**Calculated density and maximum zone-centre phonon frequency without LO shift for crystals that contain tungsten**

Calculated density and maximum zone-centre phonon frequency without LO shift of 13 crystals that contain tungsten (PET-OMAD-S, UPET).

```
crystal      structure  density (g/cm³)  max. phonon at Γ, no LO shift (cm⁻¹)
WTeSe3O3          Cmm2              4.7                                   965
WO2           P4_2/mnm             10.9                                   736
MgZnW2O6            R3              8.7                                   734
ZrW2C3            Immm             12.5                                   674
W4N3            I4/mmm             16.9                                   639
CrWMoTeSe12         P4              4.9                                   441
TaWSi2Ge2           Cm             10.7                                   358
TaAl4W            Cmmm              8.4                                   352
Zr3Zn4W3          Amm2             11.0                                   320
WSb2Se6           Aea2              6.3                                   301
WSe3              Imma              7.8                                   295
Nb3W              Pmma             11.3                                   237
TiTa2W3           P2/m             16.4                                   234
```

These entries show no clear dependence of the maximum zone-centre phonon frequency without LO shift on the density.